## Log entry, crystals that contain sodium: density and mean nearest-neighbour distance

This table holds the density and mean nearest-neighbour distance for 7 crystals that contain sodium. None of it is measured: the numbers were computed with PET-OMat-S, using UPET 0.3.1. We list the mean atomic mass for reference only, since it comes from the formula and not from the calculations. Calculations of this kind do not tell us whether all of these crystals can be made, and some of them exist only on paper.

```
crystal	density (g/cm³)	mean nearest-neighbour distance (Å)	mean atomic mass (u)
Na3VAs2Cl2 (Fmm2)	2.38	2.4686	42.58
Na3ScF6 (P2_1/c)	2.77	2.1162	22.79
Na2LiBr2Cl (P3m1)	2.88	2.8384	41.36
Na4ZnFe3As4 (Pmm2)	4.57	2.6202	52.05
NaSrInHg (P4/mmm)	5.87	3.3802	106.50
NaAuB2Te4 (I422)	6.65	2.4826	94.00
Na2In3Pb3 (Pmmm)	7.42	3.3924	126.50
```

There is a rough trend in the table: a higher mean atomic mass mostly comes with a higher density. For Na3VAs2Cl2 and Na3ScF6 the rule breaks down. The mean atomic mass is 42.58 u for Na3VAs2Cl2 and 22.79 u for Na3ScF6, while the density is 2.38 g/cm³ for Na3VAs2Cl2 and 2.77 g/cm³ for Na3ScF6, so the density of Na3VAs2Cl2 is lower. It may look odd that Na3VAs2Cl2 is less dense than Na3ScF6 while its atoms are heavier. The explanation is the volume per atom: 29.73 Å³ for Na3VAs2Cl2 against 13.67 Å³ for Na3ScF6. Since density is mean atomic mass over volume per atom, the extra room more than makes up for the heavier atoms. The density ranges from 2.38 g/cm³ for Na3VAs2Cl2 up to 7.42 g/cm³ for Na2In3Pb3.